## Calculated elastic constant C12, volume per atom, elastic constant C11 and elastic constant C33 for crystals that contain ruthenium

The table below lists elastic constant C12, volume per atom, elastic constant C11 and elastic constant C33 for 9 crystals that contain ruthenium, calculated with PBE in CP2K.

```
crystal	C12 (GPa)	volume per atom (Å³)	C11 (GPa)	C33 (GPa)
HfRu2Ge (P4/mmm)	155.92	15.62	328	361.75
TiNbRu2 (P4/mmm)	143.74	15.37	351	309.92
CoRuSi2 (P4/mmm)	182.16	11.76	355	403.47
TaCo2Ru (P4/mmm)	233.44	12.99	368	375.03
RuBiO3 (R3c)	185.28	12.49	266	156.55
Al2CuRu (P4/mmm)	112.74	13.49	245	224.15
Hf2NiRu (Heusler)	118.21	16.64	245	217.08
NiPtRu2 (P4mm)	105.81	13.62	506	366.69
RuO2 (rutile)	237.27	10.71	290	525.36
```

In most pairs of crystals, the one with the larger volume per atom has the lower elastic constant C12. HfRu2Ge and Al2CuRu do not fit this pattern. Volume per atom is larger for HfRu2Ge (15.62 Å³ against 13.49 Å³), while its elastic constant C12 is higher (155.92 GPa against 112.74 GPa).